**Data for crystals of three elements: calculated maximum zone-centre phonon frequency without LO shift, elastic constant C12 and volume per atom**

The table below lists the maximum zone-centre phonon frequency without LO shift, elastic constant C12 and volume per atom of 13 crystals of three elements. All values were calculated with PET-OMat-S in UPET 0.3.1.

```
crystal            max. phonon at Γ, no LO shift (cm⁻¹)  C12 (GPa)  volume per atom (Å³)
HgPbBi2 (P4/mmm)                                   62.5      51.53                 30.27
La2ZnAu (P4/mmm)                                  108.3      44.86                 26.81
Fe2TeSe (P-6m2)                                   167.8      76.00                 18.06
AgPd2Ge (Heusler)                                 171.4     126.40                 15.97
Cu3SbTe4 (I-42m)                                  172.1      43.12                 28.56
Ni6AuHg (P-6m2)                                   243.4     146.38                 12.87
Cu8Se3S5 (P3m1)                                   308.5      72.59                 18.71
TiNbAl2 (I4/mmm)                                  309.7     135.85                 16.50
HfNi4Sn (F-43m)                                   350.1     136.75                 13.66
HfNbN (P4/nmm)                                    524.5     137.86                 14.24
Ti2Nb4C3 (P-3m1)                                  614.5     106.68                 13.97
HfTi6C7 (R-3m)                                    705.1     133.50                 10.56
CrW3N4 (P3m1)                                     707.6     198.51                 11.55
```

The elastic constant C12 and the volume per atom tend to run in opposite directions here. Where the elastic constant C12 is higher, the volume per atom is mostly smaller. Compare TiNbAl2 with Ti2Nb4C3: the elastic constant C12 of TiNbAl2 is higher (135.85 GPa against 106.68 GPa), while its volume per atom is larger (16.50 Å³ against 13.97 Å³). This runs against the tendency. Comparing HfNbN with HfTi6C7 gives one more exception: HfNbN has a higher elastic constant C12, 137.86 GPa against 133.50 GPa, yet a larger volume per atom, 14.24 Å³ against 10.56 Å³. Among these crystals the elastic constant C12 is highest for CrW3N4 and lowest for Cu3SbTe4, with values of 198.51 GPa and 43.12 GPa.